The following table contains the calculated longitudinal speed of sound, shear modulus and volume per atom for 16 crystals that contain silicon. All values were obtained with MACE-MPA-0 in MACE.

| crystal | structure | longitudinal speed of sound (km/s) | shear modulus (GPa) | volume per atom (Å³) |
|---|---|---|---|---|
| TaCoSi2Ge2 | R3m | 5.25 | 55.70 | 15.5 |
| Ni3IrSi2Ge2 | Pm | 5.30 | 68.70 | 13.5 |
| BaZrAl4SiGe3 | Pm | 4.82 | 28.39 | 21.7 |
| Nb4Co4SiGe3 | P-43m | 6.33 | 80.22 | 15.6 |
| NiPt5SiGe3 | Amm2 | 4.21 | 53.67 | 15.7 |
| Si4SnC5 | Imm2 | 9.47 | 134.55 | 11.6 |
| PdMoSi | half-Heusler | 5.59 | 46.19 | 16.4 |
| BaZrAl4Si3Ge | Pm | 5.44 | 33.38 | 21.2 |
| SiSn5C6 | P31m | 5.94 | 59.85 | 15.3 |
| Ti2Pt2SiGe | Pmn2_1 | 5.34 | 80.74 | 15.4 |
| Ti2TaSi4Ge2 | C222 | 7.07 | 119.18 | 14.7 |
| SiSn3C4 | P-43m | 6.39 | 65.19 | 14.8 |
| Mn3Ga2Co6Si | I4/mmm | 6.12 | 95.70 | 11.6 |
| NiAg2PtSi4 | Pm | 3.97 | 25.94 | 17.1 |
| TaNbSiC | R3m | 5.19 | 52.50 | 14.3 |
| Si6GeSnC4 | P1 | 7.14 | 56.36 | 14.0 |

On the whole, the shear modulus and the volume per atom moved in opposite directions: crystals whose shear modulus was higher mostly had a smaller volume per atom. An exception was Nb4Co4SiGe3, whose shear modulus of 80.22 GPa exceeded the 52.50 GPa of TaNbSiC, while its volume per atom of 15.6 Å³ was larger than the 14.3 Å³ of TaNbSiC.